Calculated defect formation energy, maximum shift of a host atom and outward shift of the neighbours of lead vacancies in crystals that contain tellurium

The values in the table come from MACE-MPA-0 calculations in MACE 0.3.16 and give the defect formation energy, maximum shift of a host atom and outward shift of the neighbours of 7 lead vacancies in crystals that contain tellurium.

| crystal | crystal structure | defect | defect formation energy (eV) | max. shift of a host atom (Å) | mean outward shift of neighbours (Å) |
|---|---|---|---|---|---|
| SnPbTe2 | C2/m | Pb vacancy, cell of 31 atoms | 0.91 | 0.180 | −0.001 |
| PbTe | rock salt | Pb vacancy, cell of 31 atoms | 0.79 | 0.041 | 0.018 |
| CdPb5TeS5 | Cm | Pb vacancy (site 3 of 5), cell of 23 atoms | 2.00 | 0.193 | 0.060 |
| CdPbTe2 | R-3m | Pb vacancy, cell of 27 atoms | 1.45 | 0.148 | 0.090 |
| Pb7TeSeS5 | R3m | Pb vacancy (site 4 of 7), cell of 41 atoms | 1.29 | 0.173 | 0.110 |
| Pb4TeSeS2 | R3m | Pb vacancy (next to 6 S), cell of 31 atoms | 1.57 | 0.173 | 0.140 |
| SiPbTeC | – | Pb vacancy, sheet, cell of 35 atoms | 2.14 | 0.332 | 0.310 |

The defect formation energy ranges from 0.79 eV for the Pb vacancy in PbTe to 2.14 eV for the Pb vacancy in SiPbTeC. The table shows a general tendency for the maximum shift of a host atom to increase along with the defect formation energy, although not in every case. An exception is the Pb vacancy in CdPbTe2: its defect formation energy of 1.45 eV is higher than that of the Pb vacancy in SnPbTe2 (0.91 eV), while its maximum shift of a host atom of 0.148 Å is smaller than that of the Pb vacancy in SnPbTe2 (0.180 Å).